Calculated Young's modulus, lattice parameter c, mean nearest-neighbour distance and density of crystals of space group Pbcn

The table below lists the Young's modulus, lattice parameter c, mean nearest-neighbour distance and density of 6 crystals of space group Pbcn. All values were calculated with PET-OMat-S using UPET.

```
crystal  Young's modulus (GPa)   c (Å)  mean nearest-neighbour distance (Å)  density (g/cm³)
Ta2B                    157.77  5.5535                               2.2340             13.8
PbO2                    104.13  5.5558                               2.1775              9.2
SnO2                    200.59  5.3076                               2.0665              6.7
GeO2                    309.61  4.8427                               1.8979              6.1
SiO2                    504.93  4.5299                               1.7790              4.2
TiO2                    208.93  4.9317                               1.8796              4.2
```

In the series SiO2 4.2 g/cm³, GeO2 6.1 g/cm³, SnO2 6.7 g/cm³, PbO2 9.2 g/cm³, in which a single element is replaced by the next one down its group, the density rises at each step. The density tends to be higher where the mean nearest-neighbour distance is larger.